The table lists the mean nearest-neighbour distance, band gap and surface energy of 14 films that contain cadmium, calculated with PBE in VASP 6.6.1.

```
crystal          crystal structure    film  mean nearest-neighbour distance (Å)  band gap (eV)  surface energy (J/m²)
Cd3Te2Se(11-20)               P3m1   4.6 Å                                 2.70           1.90                  0.162
CdTe(110)              zinc blende   9.4 Å                                 2.82           1.40                  0.198
Cd3TeSeS(100)                 Imm2   6.6 Å                                 2.62           1.22                  0.273
Cd5Te2S3(100)                I-4m2   6.6 Å                                 2.61           1.06                  0.285
Zn4CdSe4S(100)                Imm2   6.1 Å                                 2.41           1.84                  0.343
EuCd2As2(0001)               P-3m1  21.8 Å                                 2.81           0.00                  0.409
MgCdO2(110)                 P4/mmm  11.5 Å                                 2.21           0.36                  0.447
SrCdSi3(100)                  I4mm   7.0 Å                                 2.67           0.00                  0.451
CdSiAs2(110)                 I-42d   6.3 Å                                 2.42           0.47                  0.516
Mg3Cd(0001)               P6_3/mmc   5.1 Å                                 3.10           0.00                  0.574
ZnCdO2(010)                 Pmc2_1  18.2 Å                                 2.04           0.35                  0.740
Mg4CdAg5(110)               P4/mmm   9.5 Å                                 2.86           0.00                  0.767
LiInCdNi(110)                F-43m   9.0 Å                                 2.71           0.00                  0.817
Mg5CdO6(100)                  C2/m   9.2 Å                                 2.08           0.99                  2.160
```

With some exceptions, the crystals with a larger band gap are those with a lower surface energy. Mg5CdO6(100) and EuCd2As2(0001) do not follow this trend. Mg5CdO6(100) has the larger band gap (0.99 eV against 0.00 eV), but its surface energy is higher (2.160 J/m² against 0.409 J/m²). The same deviation occurs for ZnCdO2(010) relative to SrCdSi3(100). The larger band gap belongs to ZnCdO2(010) (0.35 eV vs. 0.00 eV), but its surface energy is higher (0.740 J/m² vs. 0.451 J/m²). Averaged over the 3 crystals that contain selenium, the band gap is 1.65 eV, while the other crystals give a mean of 0.42 eV.